## Crystals that contain selenium: mean nearest-neighbour distance, electronic permittivity and band gap

Below are 10 crystals that contain selenium. For each one the table gives the mean nearest-neighbour distance, electronic permittivity and band gap, as calculated with PBEsol in the unnamed plane-wave code.

| crystal | mean nearest-neighbour distance (Å) | electronic relative permittivity | band gap (eV) |
|---|---|---|---|
| GaSe (Pnnm) | 2.45 | 8.771 | 1.13 |
| ZnSe (P4_2/mnm) | 2.42 | 6.909 | 1.39 |
| CaCu2SiSeS3 (Cm) | 2.26 | 7.373 | 1.42 |
| LiTaCu2Se4 (P-42m) | 2.45 | 5.769 | 1.50 |
| Ga4Te2Se3S (Cm) | 2.41 | 7.259 | 1.54 |
| NaYSe2 (R-3m) | 2.88 | 6.208 | 1.72 |
| Mg3ZnTe2Se2 (C2) | 2.55 | 5.905 | 1.95 |
| Ca3MgSe4 (Imm2) | 2.77 | 4.758 | 1.99 |
| Mg2SeS (P-4m2) | 2.49 | 4.463 | 2.71 |
| CaSe (zinc blende) | 2.82 | 3.983 | 3.13 |

There is a general tendency for the electronic permittivity to be lower in crystals whose band gap is larger. Exceptions exist. For NaYSe2, the band gap is 1.72 eV and the electronic permittivity 6.208, for LiTaCu2Se4 they are 1.50 eV and 5.769, so the band gap of NaYSe2 is larger while its electronic permittivity is higher. The highest electronic permittivity in the table belongs to GaSe (8.771). The lowest electronic permittivity belongs to CaSe (3.983). On average, the electronic permittivity is 5.042 for the 3 crystals that contain magnesium, and 6.610 for the others.